**Crystals of three elements: density and volume per atom**

The unnamed code was used with PBE to calculate density and volume per atom. The calculations cover 15 crystals of three elements. The table below gives the results. Unlike the other values, the mean atomic mass requires no calculation. The formula determines it.

| crystal | structure | mean atomic mass (u) | density (g/cm³) | volume per atom (Å³) |
|---|---|---|---|---|
| MgZnS2 | P4/mmm | 38.45 | 3.696 | 17.27 |
| SbAsO4 | Pnna | 43.45 | 5.475 | 13.18 |
| Nb4As3P | C2 | 78.42 | 7.533 | 17.29 |
| W2CO | Cc | 98.92 | 15.315 | 10.73 |
| ZrTiO4 | I-4m2 | 33.85 | 4.289 | 13.11 |
| VMoN2 | P6_3/mmc | 43.73 | 7.790 | 9.32 |
| GaCuO2 | P3m1 | 41.32 | 5.477 | 12.53 |
| ZnGa2Se4 | I-4 | 74.39 | 4.932 | 25.05 |
| ZnCd2O3 | Imm2 | 56.37 | 6.157 | 15.20 |
| ZnCd2Te3 | Imm2 | 112.17 | 5.503 | 33.85 |
| GeSnPb14 | P-42m | 193.26 | 7.620 | 42.12 |
| TiRuO4 | P2_1/c | 35.49 | 6.009 | 9.81 |
| Ta3SiGe5 | C2 | 103.79 | 10.700 | 16.11 |
| Co3NiSi8 | I4/mmm | 38.35 | 4.934 | 12.91 |
| TiNb2Al8 | C2/m | 40.87 | 4.189 | 16.20 |

- For W2CO, the density is 15.315 g/cm³. No other crystal in the table reaches this value. At the other end, MgZnS2 has the lowest density, 3.696 g/cm³.
- The mean atomic mass and the density mostly rise together. Where the mean atomic mass is higher, the density is usually higher too.
- Compare ZnGa2Se4 with TiRuO4. The mean atomic mass is 74.39 u for ZnGa2Se4 and 35.49 u for TiRuO4, so it is higher for ZnGa2Se4. The density is 4.932 g/cm³ for ZnGa2Se4 and 6.009 g/cm³ for TiRuO4, which is lower for ZnGa2Se4.
- The volume per atom of ZnGa2Se4 is 25.05 Å³. For TiRuO4 it is 9.81 Å³. This difference makes ZnGa2Se4 the less dense crystal, even though its atoms are heavier.
- Another exception is ZnCd2Te3 compared with VMoN2. ZnCd2Te3 has the higher mean atomic mass, at 112.17 u against 43.73 u. Its density is nonetheless lower, at 5.503 g/cm³ against 7.790 g/cm³.
- Although the atoms of ZnCd2Te3 are heavier than those of VMoN2, ZnCd2Te3 has the lower density. This follows from the larger room its atoms occupy, with a volume per atom of 33.85 Å³ against 9.32 Å³.

Calculations with PBE usually overestimate volumes slightly. The corresponding densities are slightly lower than measured.